Crystals that contain oxygen and their calculated band gap and effective electron mass

Calculations with r2SCAN+D3(BJ) in GPAW give the band gap and effective electron mass for the 7 crystals that contain oxygen in the table below. The atomic positions and cell shapes come from an earlier relaxation with PBEsol. The mean atomic mass column is read off the formula of each crystal and was not calculated.

| crystal | band gap (eV) | electron mass (mₑ) | mean atomic mass (u) |
|---|---|---|---|
| Ga3InCd2O8 (R-3m) | 1.9 | 0.214 | 48.34 |
| RbLaSn2O6 (P4/mmm) | 2.1 | 0.233 | 55.78 |
| Mg4SiSnO8 (F-43m) | 4.0 | 0.364 | 26.57 |
| BaO2 (I4/mmm) | 2.6 | 0.537 | 56.44 |
| Li2TeO4 (Cmcm) | 2.7 | 0.576 | 29.35 |
| Na2CO3 (C2/m) | 4.8 | 0.609 | 17.66 |
| NaLiCO3 (C2/m) | 5.1 | 0.684 | 14.99 |

As a rule of thumb, a larger effective electron mass goes with a larger band gap in this table, with some exceptions. One exception: BaO2 has a larger effective electron mass than Mg4SiSnO8 (0.537 mₑ against 0.364 mₑ), while its band gap is smaller (2.6 eV against 4.0 eV).